For 10 films that contain titanium, the surface energy and mean nearest-neighbour distance listed here were obtained from calculations with PET-OMat-S, carried out in UPET.

```
crystal	crystal structure	film	surface energy (J/m²)	mean nearest-neighbour distance (Å)
HfTi(100)	C2	6.6 Å	1.839	2.870
HfTi3(100)	Imm2	7.5 Å	1.767	2.828
TiRu2W(110)	P4/mmm	8.4 Å	2.364	2.607
TiCu2Au(110)	P4/mmm	4.5 Å	1.264	2.558
TiGe(0001)	P6_3/mmc	7.6 Å	1.143	2.520
ZrTiCoSi2(100)	I-4m2	5.7 Å	1.873	2.458
TiTaCoRu(110)	P4mm	4.4 Å	2.014	2.453
Zr2Ti2CN3(11-20)	R3m	7.8 Å	2.549	2.084
TiN(001)	rock salt	14.6 Å	1.101	2.084
Ti2CrN3(001)	Immm	13.2 Å	2.352	2.049
```

For the crystals listed, knowledge of the mean nearest-neighbour distance gives little indication of the surface energy. The surface energy ranges from 1.101 J/m² for TiN(001) to 2.549 J/m² for Zr2Ti2CN3(11-20).